This table gives calculated values of the maximum gap near the Fermi level and maximum atomic spin moment for 12 point defects in crystals that contain fluorine. All values come from mBJ calculations run in VASP 6.6.1. For the structure relaxation, r2SCAN was used, which is not the method behind the values shown here.

<table>
<tr><th>crystal</th><th>crystal structure</th><th>defect</th><th>max. gap near the Fermi level (eV)</th><th>max. spin moment of an atom (μB)</th></tr>
<tr><td>KMgF3</td><td>cubic perovskite</td><td>Mg vacancy, cell of 39 atoms</td><td>10.49</td><td>0.3</td></tr>
<tr><td>SrF2</td><td>fluorite</td><td>H interstitial, cell of 25 atoms</td><td>9.29</td><td>0.5</td></tr>
<tr><td>GaF3</td><td>R-3c</td><td>Cd-doped, cell of 32 atoms</td><td>7.66</td><td>0.2</td></tr>
<tr><td>LiF</td><td>rock salt</td><td>Li interstitial, cell of 33 atoms</td><td>7.13</td><td>0.1</td></tr>
<tr><td>LiHF2</td><td>R-3m</td><td>S-doped, cell of 32 atoms</td><td>7.12</td><td>0.8</td></tr>
<tr><td>KNaMg2F6</td><td>P4/mmm</td><td>8.33% O</td><td>7.04</td><td>0.9</td></tr>
<tr><td>SrClF</td><td>P4/nmm</td><td>Te-doped, cell of 24 atoms</td><td>4.79</td><td>0.5</td></tr>
<tr><td>BaClF</td><td>P4/nmm</td><td>F vacancy, cell of 23 atoms</td><td>4.17</td><td>0.0</td></tr>
<tr><td>YScF6</td><td>Fm-3m</td><td>Ti-doped, cell of 32 atoms</td><td>3.94</td><td>0.9</td></tr>
<tr><td>Cs2PtF6</td><td>P-3m1</td><td>25% Sr</td><td>3.38</td><td>0.7</td></tr>
<tr><td>Cs2InAgF6</td><td>Fm-3m</td><td>8.33% O</td><td>2.84</td><td>0.4</td></tr>
<tr><td>PbF2</td><td>Pnma</td><td>F vacancy (4-fold site), cell of 23 atoms</td><td>2.67</td><td>0.2</td></tr>
</table>

A close maximum gap near the Fermi level does not mean a close maximum atomic spin moment. For the Li interstitial in LiF, the maximum gap near the Fermi level is 7.13 eV and the maximum atomic spin moment 0.1 μB, for S-doped LiHF2 the maximum gap near the Fermi level is 7.12 eV and the maximum atomic spin moment 0.8 μB. If you sort the crystals by maximum gap near the Fermi level, the maximum atomic spin moment column shows no clear pattern.